## Volume per atom, formation energy and density for a set of crystals of the Cu3Au type

For 7 crystals of the Cu3Au type, the volume per atom, formation energy and density were calculated in the unnamed plane-wave code at the r2SCAN+SOC level and are listed below. The column for mean atomic mass follows from each formula and is not an output of the calculations.

| crystal | mean atomic mass (u) | volume per atom (Å³) | formation energy (eV/atom) | density (g/cm³) |
|---|---|---|---|---|
| Cu3Ge | 65.82 | 12.4 | 0.031 | 8.84 |
| Cu3Pt | 96.43 | 12.5 | -0.148 | 12.83 |
| Cu3Au | 96.90 | 13.0 | -0.054 | 12.41 |
| CuAg3 | 96.79 | 15.9 | 0.087 | 10.14 |
| Ag3Pt | 129.67 | 16.6 | 0.003 | 12.97 |
| Ag3Pd | 107.51 | 16.6 | -0.073 | 10.77 |
| Cu3Pd | 74.26 | 12.4 | -0.102 | 9.96 |

Similar mean atomic mass does not guarantee similar volume per atom: Cu3Au (96.90 u, 13.0 Å³) and CuAg3 (96.79 u, 15.9 Å³) are a case in point. Crystals with a higher mean atomic mass mostly have a larger volume per atom as well, though not in every case. Against the tendency, Cu3Au shows a higher mean atomic mass than CuAg3 (96.90 u vs. 96.79 u), while its volume per atom is smaller (13.0 Å³ vs. 15.9 Å³). For the 3 entries that contain silver, the mean volume per atom comes to 16.4 Å³. For the rest it is 12.6 Å³.